**Energy above the bulk and mean nearest-neighbour distance in a set of single layers**

MACE was used with MACE-MPA-0+D3(BJ) for all entries. The table holds energy above the bulk and mean nearest-neighbour distance. It covers 10 single layers.

| crystal | energy above the bulk (J/m²) | mean nearest-neighbour distance (Å) |
|---|---|---|
| ScAgBr4 | 0.228 | 2.69 |
| Ti2CO2 | 0.974 | 1.90 |
| InSb3Te3Se3 | 0.418 | 2.86 |
| MnReS4 | 0.594 | 2.27 |
| AgI | 0.260 | 2.91 |
| Sn2SeS3 | 0.373 | 2.61 |
| HfSeS | 0.431 | 2.59 |
| Hf3Se2S4 | 0.421 | 2.57 |
| Pt2SnSe3S3 | 0.536 | 2.45 |
| GeSnBi4Te8 | 0.469 | 3.02 |

There is an inverse trend here. Where the mean nearest-neighbour distance is larger, the energy above the bulk is mostly lower. Not every pair fits. GeSnBi4Te8 has the larger mean nearest-neighbour distance, 3.02 Å compared with 2.61 Å for Sn2SeS3. Its energy above the bulk, 0.469 J/m², is higher than the 0.373 J/m² of Sn2SeS3. GeSnBi4Te8 has the largest mean nearest-neighbour distance in the table, at 3.02 Å. Ti2CO2 has the smallest, at 1.90 Å.